### Results for crystals that contain calcium: band gaps

For 16 crystals that contain calcium, the table gives the band gaps as calculated with RPBE in GPAW. The calculations start from structures relaxed earlier with PBE. No calculation is needed for the mean atomic mass, which follows from the formula.

<table>
<tr><th>crystal</th><th>mean atomic mass (u)</th><th>band gap (eV)</th></tr>
<tr><td>CaMg2Sb2 (P-3m1)</td><td>66.44</td><td>0.894</td></tr>
<tr><td>BaSrCaMgSi2O8 (P3m1)</td><td>33.82</td><td>4.936</td></tr>
<tr><td>CaOsTeO2 (P4/mmm)</td><td>77.98</td><td>0.000</td></tr>
<tr><td>Ca3SbAs (Pmm2)</td><td>63.38</td><td>0.833</td></tr>
<tr><td>CaSeO3 (Pnma)</td><td>33.41</td><td>4.231</td></tr>
<tr><td>Ca2PbP2 (P-4m2)</td><td>69.86</td><td>0.269</td></tr>
<tr><td>CaAu2Si2 (I4/mmm)</td><td>98.04</td><td>0.000</td></tr>
<tr><td>CaMgWMoO8 (I-4)</td><td>39.35</td><td>3.140</td></tr>
<tr><td>CaSO3 (Pnma)</td><td>24.03</td><td>4.467</td></tr>
<tr><td>CaPb2Cl6 (I4/mmm)</td><td>74.13</td><td>2.541</td></tr>
<tr><td>Ca2SeSO6 (Pmn2_1)</td><td>28.72</td><td>4.281</td></tr>
<tr><td>Ba2CaCl6 (I4/mmm)</td><td>58.60</td><td>4.974</td></tr>
<tr><td>CaMnI2F2 (R-3m)</td><td>64.47</td><td>1.845</td></tr>
<tr><td>Ca2ZrTiO6 (P4/mmm)</td><td>31.52</td><td>1.697</td></tr>
<tr><td>CaZrPd2Sn2 (R3m)</td><td>96.93</td><td>0.000</td></tr>
<tr><td>BaSrCaMgSn2O8 (P3m1)</td><td>46.77</td><td>2.194</td></tr>
</table>

For the 3 crystals that contain barium, the band gap averages 4.035 eV. The remaining crystals average 1.861 eV. On the whole, the mean atomic mass falls as the band gap rises, though not in every case. A counterexample is Ba2CaCl6, whose band gap of 4.974 eV is larger than the 1.697 eV of Ca2ZrTiO6, while its mean atomic mass, 58.60 u, is higher than the 31.52 u found for Ca2ZrTiO6. CaPb2Cl6 and Ca3SbAs form another exception. Although the band gap of CaPb2Cl6 is larger (2.541 eV against 0.833 eV), its mean atomic mass is higher (74.13 u against 63.38 u).